Calculated surface energy, mean nearest-neighbour distance and work function of films with (001) faces that contain copper

Calculated values of the surface energy, mean nearest-neighbour distance and work function are reported here for 16 films with (001) faces that contain copper. All calculations were carried out in GPAW 26.7.0 at the PBEsol level.

| crystal | crystal structure | film | surface energy (J/m²) | mean nearest-neighbour distance (Å) | work function (eV) |
|---|---|---|---|---|---|
| CuS2(001) | Pa-3 | 11.4 Å | 0.292 | 2.154 | 5.184 |
| CuAuSn(001) | I4/mmm | 19.2 Å | 0.813 | 2.705 | 4.624 |
| Al4Cu(001) | I4/m | 7.9 Å | 1.066 | 2.613 | 4.323 |
| CuAu2(001) | C2/c | 4.6 Å | 1.075 | 2.661 | 5.314 |
| Al2Cu(001) | P2/m | 13.1 Å | 1.083 | 2.604 | 4.255 |
| CuP2(001) | P2_1/c | 10.3 Å | 1.335 | 2.215 | 5.266 |
| Cu2Pt(001) | P2_1/m | 12.8 Å | 1.539 | 2.556 | 5.297 |
| Al2Cu3(001) | C2/m | 10.3 Å | 1.546 | 2.453 | 4.491 |
| MgAl2Cu(001) | Cmcm | 14.1 Å | 1.564 | 2.531 | 4.302 |
| Cu(001) | fcc | 7.1 Å | 1.792 | 2.498 | 4.606 |
| NiCu(001) | P4/nmm | 7.0 Å | 1.819 | 2.451 | 4.694 |
| NiCu2(001) | I4/mmm | 5.3 Å | 1.830 | 2.455 | 4.780 |
| Cu6Ag(001) | C2/m | 11.5 Å | 1.984 | 2.497 | 4.348 |
| Ni2Cu5(001) | C2/m | 14.9 Å | 2.173 | 2.465 | 4.780 |
| TiNbCu2(001) | P2/m | 8.8 Å | 2.286 | 2.636 | 4.531 |
| Co2Cu2Ag(001) | C2/m | 4.3 Å | 2.929 | 2.434 | 4.250 |

In this set, the surface energy and the mean nearest-neighbour distance appear to be unrelated. The smallest mean nearest-neighbour distance was calculated for CuS2(001) and the largest for CuAuSn(001), with values of 2.154 Å and 2.705 Å respectively.